# Change in volume per atom and distance to the site's neighbours for point defects in crystals that contain carbon

This table holds calculated change in volume per atom and distance to the site's neighbours for 12 point defects in crystals that contain carbon. The calculations used GFN1-xTB as implemented in tblite.

| crystal | crystal structure | defect | change in volume (%) | mean distance to neighbours (Å) |
|---|---|---|---|---|
| LiCdC12 | P6/mmm | In-doped, cell of 56 atoms | -3.292 | 3.44 |
| Ti6CN5 | Cmmm | Pb-doped, cell of 24 atoms | 3.490 | 2.38 |
| Ti3CN2 | P-3m1 | 16.7% Mo | 2.510 | 2.33 |
| Si4SnC5 | I-4 | P-doped, cell of 40 atoms | 2.741 | 2.22 |
| Ti2C | R-3m | F-doped, cell of 36 atoms | 0.414 | 2.21 |
| Ti8C5 | R-3m | F-doped, cell of 26 atoms | 0.690 | 2.18 |
| Ti2CN | P4/mmm | 10% O | 0.328 | 2.18 |
| Ti4CN3 | Pmmm | 16.7% O | 1.209 | 2.17 |
| SiC | wurtzite | Ga-doped, −0.75% biaxial strain in the (0001) plane, cell of 36 atoms | 0.663 | 2.05 |
| Si7SnC8 | R3m | 12.5% B | 2.404 | 2.05 |
| GeC7 | P-43m | Si-doped, cell of 64 atoms | -0.304 | 1.78 |
| C | R-3m | 1.92% S | 5.935 | 1.74 |

Across these crystals, the distance to the site's neighbours does not follow the change in volume per atom in any clear way. C with 1.92% S has the largest change in volume per atom in the table (5.935 %), and In-doped LiCdC12 has the smallest change in volume per atom (-3.292 %).